**Table of mean nearest-neighbour distance and density for crystals that contain sulfur**

For 14 crystals that contain sulfur, mean nearest-neighbour distance and density were computed with PET-OMat-S, using UPET 0.3.1, and are collected below. Unlike the other columns, the mean atomic mass was not obtained from the calculations. It follows from the formula.

\begin{tabular}{lrrrr}
\hline
crystal & structure & mean atomic mass (u) & mean nearest-neighbour distance (Å) & density (g/cm³) \\
\hline
WSO6 & P4mm & 39.0 & 1.628 & 5.249 \\
Cs2AlGaS4 & C2 & 61.3 & 2.643 & 3.107 \\
Na2V3TeS6 & P-62m & 43.2 & 2.468 & 3.742 \\
ZnGaSbS & R3m & 72.2 & 2.464 & 4.725 \\
ZrTlCuS3 & Cmcm & 75.9 & 2.506 & 5.706 \\
NaLiS2 & C2/m & 23.5 & 2.397 & 2.030 \\
TeS3 & Im-3m & 55.9 & 2.764 & 4.400 \\
LiPS3 & C2/m & 26.8 & 2.139 & 2.041 \\
Pb2SeS & P4/nmm & 131.4 & 3.003 & 7.631 \\
CaTi2S4 & Imma & 37.7 & 2.415 & 2.915 \\
Sr2SeS & P4/mmm & 71.6 & 3.094 & 4.011 \\
Mo6PbS8 & R-3 & 69.3 & 2.442 & 5.968 \\
Zn4Te2SeS & P3m1 & 78.5 & 2.493 & 5.068 \\
NaLi2CuS2 & P-6m2 & 27.4 & 2.582 & 2.900 \\
\hline
\end{tabular}

Range of density: from 2.030 g/cm³ for NaLiS2 up to 7.631 g/cm³ for Pb2SeS. Sorting by mean atomic mass roughly sorts by density as well, with a higher mean atomic mass usually meaning a higher density. An exception is Sr2SeS against WSO6. Its mean atomic mass is higher (71.6 u against 39.0 u), yet its density is lower (4.011 g/cm³ against 5.249 g/cm³). For Sr2SeS the atoms weigh more on average, yet the density is lower than for WSO6. They take up more room: 29.6 Å³ per atom against 12.3 Å³. Averaged over the 3 crystals that contain lithium, the density is 2.324 g/cm³. The remaining crystals average 4.775 g/cm³.